The formation energy and mean nearest-neighbour distance of crystals that contain titanium

Here are 9 crystals that contain titanium, each with its formation energy and mean nearest-neighbour distance as calculated by r2SCAN. The calculations were run in the unnamed code.

| crystal | structure | formation energy (eV/atom) | mean nearest-neighbour distance (Å) |
|---|---|---|---|
| Ti3AlN2 | P6_3/mmc | -1.5169 | 2.2025 |
| TiAl | Pnma | -0.4290 | 2.7269 |
| Ti4Al5Ag | P4/mmm | -0.3838 | 2.8178 |
| TiCrO3 | R3c | -2.7476 | 1.9676 |
| Ti3Al5Co4 | Pm | -0.3106 | 2.5262 |
| K2TiTeO6 | Amm2 | -2.0123 | 2.0248 |
| Ti4Ni3PtSi4 | Pm | -0.9204 | 2.4044 |
| ZrHf2TiC2N2 | P4/mmm | -1.5367 | 2.1980 |
| Ti5Nb2N7 | C2/m | -1.7206 | 2.1173 |

Crystals with a higher formation energy tend to have a larger mean nearest-neighbour distance as well. One exception is Ti3Al5Co4. Its formation energy of -0.3106 eV/atom is higher than the -0.4290 eV/atom of TiAl, but its mean nearest-neighbour distance, at 2.5262 Å, is smaller than that of TiAl, at 2.7269 Å.